The table lists band gaps for 17 crystals of space group I4_1/amd, calculated with HSE06 in VASP 6.6.1. Geometries come from an earlier relaxation with PBEsol. The atomic mass column is taken from the formula and was not calculated.

```
crystal,mean atomic mass (u),band gap (eV)
CeO2,57.4,3.485
LuPO4,45.0,7.991
YGaN2,46.7,2.694
SiGeO4,27.5,4.088
SrCrO4,33.9,3.769
ZrO2,41.1,5.597
NaBiS2,74.0,1.235
NaScO2,25.0,5.330
SiGe2,57.8,1.054
RuO2,44.4,0.000
BiVO4,54.0,3.682
SnSiO4,35.1,4.136
SbO2,51.3,0.000
LaVO4,42.3,4.499
HfTiSe4,90.4,1.540
LiSbSe2,71.7,0.000
ZnCr2O4,33.3,4.341
```

In most cases a higher mean atomic mass comes with a smaller band gap. Not every pair follows this. For LuPO4 the mean atomic mass is 45.0 u, for SiGeO4 it is 27.5 u, yet the band gap of LuPO4, at 7.991 eV, is larger than the 4.088 eV of SiGeO4. CeO2 against RuO2 breaks the tendency too. The mean atomic mass of CeO2 is higher (57.4 u vs. 44.4 u), but its band gap, 3.485 eV, is larger than the 0.000 eV of RuO2.